**Computed mean nearest-neighbour distance and surface energy for films with (110) faces that contain silver**

All values in the table were calculated with EAM using LAMMPS. They cover the mean nearest-neighbour distance and surface energy of 11 films with (110) faces that contain silver.

| crystal | crystal structure | film | mean nearest-neighbour distance (Å) | surface energy (J/m²) |
|---|---|---|---|---|
| Co2CuAg(110) | P4mm | 7.6 Å | 2.495 | 1.470 |
| CuAg(110) | P4/nmm | 5.9 Å | 2.558 | 1.192 |
| TaCo2Ag(110) | Heusler | 8.5 Å | 2.574 | 1.587 |
| AlCoAgPt(110) | F-43m | 4.3 Å | 2.599 | 1.233 |
| Al2CuAg(110) | P4mm | 7.9 Å | 2.696 | 1.132 |
| AgAu(110) | P4/mmm | 8.2 Å | 2.775 | 1.040 |
| Ag5Au4(110) | I4/mmm | 18.3 Å | 2.809 | 1.222 |
| ZrAg5(110) | P4/mmm | 8.3 Å | 2.850 | 1.147 |
| MgAg2(110) | C2/m | 11.9 Å | 2.850 | 0.797 |
| Ti2Ag(110) | I4/mmm | 10.4 Å | 2.881 | 1.269 |
| ZrAg(110) | P4/nmm | 9.7 Å | 2.888 | 1.298 |

In the table, Co2CuAg(110) has the smallest mean nearest-neighbour distance, 2.495 Å, and ZrAg(110) the largest, 2.888 Å. The surface energy does not follow the mean nearest-neighbour distance in any clear way.